The following 12 crystals that contain arsenic were calculated with PBE+D3(BJ). The program was GPAW. The table shows their effective hole mass and formation energy.

| crystal | structure | hole mass (mₑ) | formation energy (eV/atom) |
|---|---|---|---|
| AlGa6InAs4P4 | P1 | 0.142 | -0.3389 |
| Al2Ga3As4P | Cm | 0.172 | -0.3650 |
| Al3SbAs2 | I-4m2 | 0.215 | -0.2775 |
| Al2Ga3As2P3 | Cm | 0.224 | -0.4074 |
| Al4SbAsP2 | Pmm2 | 0.368 | -0.3751 |
| SbAsS2I2 | P2_1/m | 0.529 | -0.4599 |
| AlAsSe2S2 | P-4 | 0.638 | -0.3756 |
| AsPI6 | R3 | 0.980 | -0.4608 |
| SbAsS3 | Pmn2_1 | 1.010 | -0.2895 |
| TiAsCl | P3m1 | 1.663 | -0.9241 |
| SbAsF6 | Pm | 2.134 | -2.2060 |
| Si3As2O9 | P6_3/m | 3.112 | -2.1339 |

On the whole, the formation energy is lower where the effective hole mass is larger. This is a tendency, not a law. SbAsS3 is an exception. Its effective hole mass is larger than that of Al2Ga3As2P3 (1.010 mₑ against 0.224 mₑ). Yet its formation energy, -0.2895 eV/atom, is higher than that of Al2Ga3As2P3, -0.4074 eV/atom.

Among these crystals, the formation energy of Al3SbAs2 is highest, namely -0.2775 eV/atom. That of SbAsF6 is lowest, namely -2.2060 eV/atom. The 6 crystals that contain aluminium have a mean formation energy of -0.3566 eV/atom. For the others, the mean is -1.0790 eV/atom.